### A table of maximum gap near the Fermi level and substitution energy for point defects in crystals that contain arsenic

In this example we consider 10 point defects in crystals that contain arsenic. For each of them the maximum gap near the Fermi level and substitution energy were calculated at the PBE level using the unnamed plane-wave code, and the results are collected in the following table.

```
crystal          crystal structure                                                                defect  max. gap near the Fermi level (eV)  substitution energy (eV)
In6AsP5                       C222                                            Ga-doped, cell of 24 atoms                               0.298                     -0.20
Al6As3P2N                     P31m                                            Er-doped, cell of 36 atoms                               0.340                     -0.09
Al4In4Sb3AsP4                  R3m                                            Mg-doped, cell of 32 atoms                               0.263                     -0.06
Al4SbAs2P                    P-42m                                            Se-doped, cell of 64 atoms                               0.644                      0.40
Ga3As2P                       P3m1  Ge-doped, +0.5% biaxial strain in the (0001) plane, cell of 24 atoms                               0.403                      1.32
Al5As3P2                       R3m                                            Te-doped, cell of 30 atoms                               1.328                      1.33
Bi2Sb2As2Te7Se2                  –                                      P-doped, sheet, cell of 30 atoms                               0.549                      1.34
Ti4Co4SbAs3                  P-43m                                            Ta-doped, cell of 24 atoms                               1.186                      1.56
AlGa3As2P2                      Cm                                            Cd-doped, cell of 32 atoms                               0.868                      1.63
Al2GaInAsP3                     Cm                                            Cd-doped, cell of 48 atoms                               1.043                      1.83
```

Broadly speaking, the maximum gap near the Fermi level increases with the substitution energy in this set, so that a higher substitution energy generally means a larger maximum gap near the Fermi level. The tendency does not hold for every pair. Compare Cd-doped AlGa3As2P2 and Te-doped Al5As3P2: Cd-doped AlGa3As2P2 has the higher substitution energy (1.63 eV against 1.33 eV), while its maximum gap near the Fermi level is smaller (0.868 eV against 1.328 eV). Among these crystals, the substitution energy is highest for Cd-doped Al2GaInAsP3 and lowest for Ga-doped In6AsP5, with values of 1.83 eV and -0.20 eV respectively. For Ge-doped Ga3As2P the substitution energy is 1.32 eV and for Te-doped Al5As3P2 it is 1.33 eV, almost the same value. The maximum gap near the Fermi level, on the other hand, is 0.403 eV for Ge-doped Ga3As2P and 1.328 eV for Te-doped Al5As3P2. It is useful to divide the table into two groups. For the 3 crystals that contain gallium, the mean substitution energy is 1.59 eV. For the other crystals it is 0.61 eV.